We calculated the densities of 14 crystals that contain niobium using PBE as implemented in VASP 6.6.1, and the results are collected in the following table. The column of mean atomic masses is derived from the formulas and is not a result of the calculations.

| crystal | structure | density (g/cm³) | mean atomic mass (u) |
|---|---|---|---|
| NbH8 | I4/mmm | 2.2 | 11 |
| Li2NbO6 | P-3m1 | 2.8 | 23 |
| NbSiO4 | F-43m | 5.1 | 31 |
| NbPO4 | F-43m | 5.3 | 31 |
| ZrNb2N4 | Pm | 6.4 | 48 |
| Ca3Nb | P6_3/mmc | 2.8 | 53 |
| NbSi | P4/mmm | 6.4 | 60 |
| NbCu2 | fluorite | 7.0 | 73 |
| Nb5O | F-43m | 7.3 | 80 |
| Nb2Te | R-3m | 8.3 | 104 |
| Nb2MoTe6 | P1 | 6.8 | 116 |
| KNb2W2 | P4mm | 9.7 | 119 |
| NbSnTe4 | P-6m2 | 6.9 | 120 |
| NbW2 | P6/mmm | 14.8 | 154 |

The density and the mean atomic mass tend to increase together, so that crystals whose density is higher mostly show a higher mean atomic mass. This trend does not hold for every pair, however. Of Nb2Te and NbSnTe4, Nb2Te has the higher density (8.3 g/cm³ against 6.9 g/cm³), yet its mean atomic mass (104 u) is lower than that of NbSnTe4 (120 u).

The lower density of NbSnTe4 compared with Nb2Te, despite its heavier atoms, follows from its larger volume per atom, which is 29.02 Å³ for NbSnTe4 and 20.80 Å³ for Nb2Te. An additional exception appears for NbPO4 and Ca3Nb, where the higher density belongs to NbPO4 (5.3 g/cm³, as opposed to 2.8 g/cm³) even though the mean atomic mass of NbPO4 is lower (31 u compared with 53 u). The volume per atom accounts for the order of the densities. With 31.56 Å³ against 9.86 Å³, the atoms of Ca3Nb occupy more space than those of NbPO4, which makes Ca3Nb the less dense crystal despite its heavier atoms. Of all entries, NbW2 shows the highest density, 14.8 g/cm³, and NbH8 the lowest, 2.2 g/cm³.